Crystals of two elements: mean nearest-neighbour distance, density, density of states near the Fermi level and Fermi velocity

For 13 crystals of two elements, we compute the mean nearest-neighbour distance, density, density of states near the Fermi level and Fermi velocity with PBEsol+SOC, using VASP, and collect the results in the table below.

```
crystal  structure  mean nearest-neighbour distance (Å)  density (g/cm³)  DOS within 0.2 eV of the Fermi level (states/eV per atom)  mean Fermi velocity (×10⁵ m/s)
VSe        WC type                                2.487             7.18                                                      0.862                            3.08
TiMo3        Fm-3m                                2.703             9.17                                                      0.770                            5.72
LaTe     rock salt                                3.195             6.79                                                      0.675                            6.49
TiH2      fluorite                                1.895             3.95                                                      0.563                            1.91
WN         WC type                                2.180            16.35                                                      0.513                            6.79
TaMo3        Fm-3m                                2.738            12.32                                                      0.501                            6.68
InTe     rock salt                                3.082             6.87                                                      0.456                           10.10
PtSb     NiAs type                                2.749            12.80                                                      0.454                            7.05
GaTe     rock salt                                2.905             6.68                                                      0.388                           11.66
LaH2      fluorite                                2.421             5.36                                                      0.315                            5.11
CdSe     rock salt                                2.820             7.09                                                      0.315                            3.98
TiRu     CsCl type                                2.636             8.77                                                      0.262                            6.87
TiSe       WC type                                2.571             6.37                                                      0.215                            2.25
```

We find no clear connection between the density of states near the Fermi level and the density of these crystals. InTe and PtSb have nearly the same density of states near the Fermi level (0.456 states/eV per atom and 0.454 states/eV per atom), but their densities differ clearly (6.87 g/cm³ and 12.80 g/cm³). At 0.862 states/eV per atom, the density of states near the Fermi level of VSe is the highest density of states near the Fermi level in the table. The lowest density of states near the Fermi level belongs to TiSe, with 0.215 states/eV per atom.